# Computed outward shift of the neighbours, maximum shift of a host atom and gap between filled and empty levels for a set of selenium vacancies in crystals that contain sulfur

For 11 selenium vacancies in crystals that contain sulfur, the outward shift of the neighbours, maximum shift of a host atom and gap between filled and empty levels listed here were calculated with r2SCAN, using VASP.

| crystal | crystal structure | defect | mean outward shift of neighbours (Å) | max. shift of a host atom (Å) | gap between filled and empty levels (eV) |
|---|---|---|---|---|---|
| Cd6Se5S | Cm | Se vacancy (site 5 of 5), cell of 23 atoms | −0.22 | 0.93 | 1.5 |
| Pb5Se3S2 | C2/m | Se vacancy (site 2 of 2), cell of 29 atoms | −0.08 | 0.10 | 0.4 |
| Zn2SeS | P-4m2 | Se vacancy, cell of 31 atoms | −0.17 | 0.70 | 2.3 |
| Pb5Se2S3 | R-3m | Se vacancy, cell of 29 atoms | −0.11 | 0.12 | 0.4 |
| Pb4Se3S | P4/mmm | Se vacancy (site 1 of 2), cell of 31 atoms | −0.11 | 0.40 | 0.0 |
| Mg2SeS | Cm | Se vacancy (site 2 of 3), cell of 35 atoms | −0.28 | 0.35 | 2.3 |
| TaSeS | – | Se vacancy, sheet, cell of 35 atoms | 0.40 | 0.99 | 0.0 |
| HfSeS | – | Se vacancy, sheet, cell of 35 atoms | 0.39 | 0.40 | 0.0 |
| Zn3CdSeS3 | P3m1 | Se vacancy, cell of 31 atoms | −0.26 | 0.55 | 1.8 |
| Cd2SeS | P3m1 | Se vacancy (site 1 of 2), cell of 31 atoms | −0.24 | 0.57 | 1.3 |
| Al4TeSeS2 | – | Se vacancy, sheet, cell of 31 atoms | −0.22 | 0.29 | 1.5 |

Across the table, the outward shift of the neighbours is largest for the Se vacancy in TaSeS (0.40 Å) and smallest for the Se vacancy in Mg2SeS (−0.28 Å). Crystals with a larger gap between filled and empty levels mostly have a smaller outward shift of the neighbours. For the Se vacancy in Zn2SeS, the gap between filled and empty levels of 2.3 eV exceeds the 1.3 eV of the Se vacancy in Cd2SeS, yet its outward shift of the neighbours is larger, −0.17 Å against −0.24 Å, contrary to the trend. On average, the outward shift of the neighbours is −0.24 Å for the 3 crystals that contain cadmium, against −0.02 Å for the rest.